Here are 7 crystals of space group Imm2, and for each one we've got the volume per atom, effective hole mass, effective electron mass and longitudinal speed of sound, computed with PBE using VASP. One caveat: whether all of these crystals can be made is not something this kind of calculation shows, and some exist only on paper.

| crystal | volume per atom (Å³) | hole mass (mₑ) | electron mass (mₑ) | longitudinal speed of sound (km/s) |
|---|---|---|---|---|
| Ga3AsP2 | 21.749 | 0.149 | 0.07 | 5.5 |
| Al4InSb5 | 31.370 | 0.135 | 0.06 | 4.3 |
| MgCd2Te2S | 31.604 | 0.255 | 0.11 | 3.5 |
| MgZn2TeS2 | 24.188 | 0.598 | 0.16 | 4.6 |
| Si4GeSn | 23.236 | 0.143 | 0.25 | 6.1 |
| Ga2InP3 | 22.589 | 0.178 | 0.08 | 5.5 |
| ScAlGaN3 | 10.002 | 0.484 | 0.51 | 8.6 |

The range of longitudinal speed of sound runs from 3.5 km/s for MgCd2Te2S up to 8.6 km/s for ScAlGaN3. Volume per atom and longitudinal speed of sound mostly pull in opposite directions in this table. It doesn't hold for Si4GeSn compared with Ga3AsP2. Its volume per atom is larger (23.236 Å³ against 21.749 Å³), yet its longitudinal speed of sound, at 6.1 km/s, is higher than that of Ga3AsP2, at 5.5 km/s.